For 8 films that contain rubidium, the band gap, electron affinity and ionisation energy were calculated with HSE06@PBE, using GPAW 26.7.0, and the results are collected in the following table. Prior to these calculations, all structures were relaxed with r2SCAN.

| crystal | crystal structure | film | band gap (eV) | electron affinity (eV) | ionisation energy (eV) |
|---|---|---|---|---|---|
| Rb2PtC2(11-20) | P-3m1 | 5.5 Å | 1.22 | 0.6 | 1.839 |
| Rb2S(111) | antifluorite | 9.0 Å | 2.63 | 1.0 | 3.652 |
| RbBSe3(001) | P2_1/c | 8.9 Å | 2.68 | 2.5 | 5.196 |
| Rb2ICl(110) | P4/mmm | 5.8 Å | 4.64 | 1.4 | 6.061 |
| CsRb2I3(001) | – | 12 Å, Rb at the surface | 4.57 | 1.7 | 6.251 |
| Rb2TeCl6(111) | Fm-3m | 12.2 Å | 3.43 | 3.2 | 6.630 |
| Rb2SnBr6(111) | Fm-3m | 6.1 Å | 2.84 | 4.4 | 7.198 |
| RbAsF6(11-20) | R-3 | 7.6 Å | 8.23 | 3.1 | 11.297 |

In general, the ionisation energy increases with the electron affinity, although the correspondence is not strict. One departure concerns RbBSe3(001) and Rb2ICl(110). With an electron affinity of 2.5 eV, RbBSe3(001) exceeds Rb2ICl(110) (1.4 eV), while its ionisation energy, at 5.196 eV, is lower than that of Rb2ICl(110), at 6.061 eV.